## Table of substitution energy, change in volume per atom and distance to the site's neighbours for iridium-doped crystals

We consider 12 iridium-doped crystals. For each of them, substitution energy, change in volume per atom and distance to the site's neighbours were calculated with r2SCAN, using the unnamed plane-wave code.

```
crystal    crystal structure                      defect  substitution energy (eV)  change in volume (%)  mean distance to neighbours (Å)
In2S3                   R-3c  Ir-doped, cell of 30 atoms                       1.1                  -2.5                            2.407
Ti                       hcp  Ir-doped, cell of 36 atoms                      -1.2                  -1.0                            2.860
Ru                       hcp  Ir-doped, cell of 36 atoms                      -0.2                   0.1                            2.682
CuInS2                 I-42d  Ir-doped, cell of 32 atoms                       2.9                   0.8                            2.307
AlN                 wurtzite  Ir-doped, cell of 48 atoms                       7.7                   1.1                            2.083
AlPt                   P2_13  Ir-doped, cell of 32 atoms                       0.7                  -0.2                            2.583
TaCo2            cubic Laves  Ir-doped, cell of 24 atoms                      -0.7                   1.7                            2.470
Cu3Pt             Cu3Au type  Ir-doped, cell of 32 atoms                       1.2                  -0.3                            2.591
LiLa2FeO6                R-3  Ir-doped, cell of 40 atoms                       2.2                   2.1                            1.947
KNbO3                    R3m  Ir-doped, cell of 45 atoms                       8.4                  -2.0                            1.969
Os                       hcp  Ir-doped, cell of 36 atoms                      -0.1                   0.0                            2.715
Al3Ru4Mo              I4/mmm  Ir-doped, cell of 32 atoms                      -0.6                   0.1                            2.627
```

Compare any two crystals in the table. In most cases, the one with the higher substitution energy has the smaller distance to the site's neighbours. An exception to the trend: Ir-doped Os has a higher substitution energy than Ir-doped TaCo2 (-0.1 eV against -0.7 eV), but a larger distance to the site's neighbours (2.715 Å against 2.470 Å).

The defects have no net charge. Atoms removed or added are exchanged with the pure elements.